The table lists the maximum shift of a host atom, maximum gap near the Fermi level and outward shift of the neighbours of 8 point defects in crystals that contain antimony, as calculated with PBEsol in VASP.

| crystal | crystal structure | defect | max. shift of a host atom (Å) | max. gap near the Fermi level (eV) | mean outward shift of neighbours (Å) |
|---|---|---|---|---|---|
| Sb3AsSe3 | R3m | Sb-on-Se antisite, cell of 28 atoms | 0.30 | 0.2 | 0.09 |
| Al5GaSb6 | Pm | Al vacancy (site 4 of 5), cell of 23 atoms | 0.35 | 0.5 | -0.27 |
| FeSbO3 | R3c | Sb vacancy, cell of 29 atoms | 0.59 | 0.3 | 0.31 |
| GaAlSb2 | R3m | Sb vacancy (next to 1 Al and 3 Ga), cell of 27 atoms | 0.82 | 0.2 | -0.32 |
| Al2GaSb2As | Imm2 | Al vacancy, cell of 29 atoms | 0.46 | 0.3 | -0.38 |
| Li2NbSbO6 | R-3 | Nb-on-Sb antisite, cell of 40 atoms | 0.03 | 2.8 | -0.01 |
| Al3Sb2As | Imm2 | Al-on-As antisite, cell of 30 atoms | 0.13 | 0.6 | 0.06 |
| BiSbTe2S | – | S vacancy (next to 2 Bi and 4 Sb), sheet, cell of 19 atoms | 0.17 | 0.6 | -0.10 |

- The maximum shift of a host atom is mostly smaller where the maximum gap near the Fermi level is larger.
- Against this trend, the maximum shift of a host atom of the Sb vacancy in FeSbO3 (0.59 Å) is larger than that of the Sb-on-Se antisite in Sb3AsSe3 (0.30 Å), even though the maximum gap near the Fermi level of the Sb vacancy in FeSbO3 (0.3 eV) is larger than that of the Sb-on-Se antisite in Sb3AsSe3 (0.2 eV).
- When the 3 crystals that contain gallium are taken separately, their mean maximum shift of a host atom is 0.54 Å, against 0.24 Å for all others.
- The largest maximum shift of a host atom in the table is found for the Sb vacancy in GaAlSb2 (0.82 Å), the smallest for the Nb-on-Sb antisite in Li2NbSbO6 (0.03 Å).